Net spin moment per atom, density of states near the Fermi level and degree of spin polarisation near the Fermi level of crystals of two elements

Here are 7 crystals of two elements with their net spin moment per atom, density of states near the Fermi level and degree of spin polarisation near the Fermi level, all calculated with AM05 in VASP. For the structures, I rely on relaxations done with PBEsol before the present calculations.

```
crystal	net moment per atom (μB)	DOS within 0.2 eV of the Fermi level (states/eV per atom)	degree of spin polarisation (%)
HfCo2 (cubic Laves)	0.2	1.347	4.1
ThFe2 (cubic Laves)	1.0	1.360	53.8
CoCu (NiAs type)	0.8	1.011	65.8
FeCo (CsCl type)	2.2	0.828	61.3
HfV (WC type)	0.5	1.426	44.5
Mn3Al (Pm-3n)	0.2	1.431	21.6
CoPd (CsCl type)	1.1	1.671	87.9
```

On the whole, the net spin moment per atom rises with the degree of spin polarisation near the Fermi level: where the degree of spin polarisation near the Fermi level is higher, the net spin moment per atom tends to be larger too. Against this tendency, CoCu has a higher degree of spin polarisation near the Fermi level than ThFe2 (65.8 % against 53.8 %) and yet a smaller net spin moment per atom (0.8 μB against 1.0 μB).